The following table holds calculated values of the distance to the site's neighbours and change in volume per atom for 12 point defects in crystals that contain silicon. The calculations were done with MS2 in GPAW.

```
crystal     crystal structure                                            defect  mean distance to neighbours (Å)  change in volume (%)
Si3Sn                    P2/m                                           16.7% P                           2.4661                 -1.74
TiSi5C6                  P3m1                                             20% P                           1.8624                 -0.79
SiGe7                    P3m1                                          3.57% Ga                           2.4279                  0.00
SiGe3                    P3m1                                          4.17% As                           2.4962                  0.36
Ti3V2Si3             P6_3/mcm                         W-doped, cell of 32 atoms                           2.5679                  0.63
SiGeO4                   Cmmm  25% Ga, −2.25% biaxial strain in the (001) plane                           1.9246                  0.68
Ti2W2SiC3               P-3m1                                            25% Nb                           2.2197                  0.93
Si                    diamond                                          6.25% Al                           2.4147                  1.73
Ti2CoNiSi2             Pmn2_1                                            25% Hf                           2.7559                  2.70
WSi2                   P6_222                                          16.7% As                           2.6570                  3.26
Ni3Si                  P4/mmm     25% Sb, +2% biaxial strain in the (001) plane                           2.5434                  3.32
TiSiO4                  F-43m                                             25% F                           1.8717                  8.08
```

The change in volume per atom is largest for TiSiO4 with 25% F (8.08 %) and smallest for Si3Sn with 16.7% P (-1.74 %). When the crystals are compared by distance to the site's neighbours and by change in volume per atom, no clear connection between the two is found. Although their distances to the site's neighbours are nearly the same, 1.8624 Å for TiSi5C6 with 20% P and 1.8717 Å for TiSiO4 with 25% F, the two differ clearly in change in volume per atom: -0.79 % for TiSi5C6 with 20% P, 8.08 % for TiSiO4 with 25% F.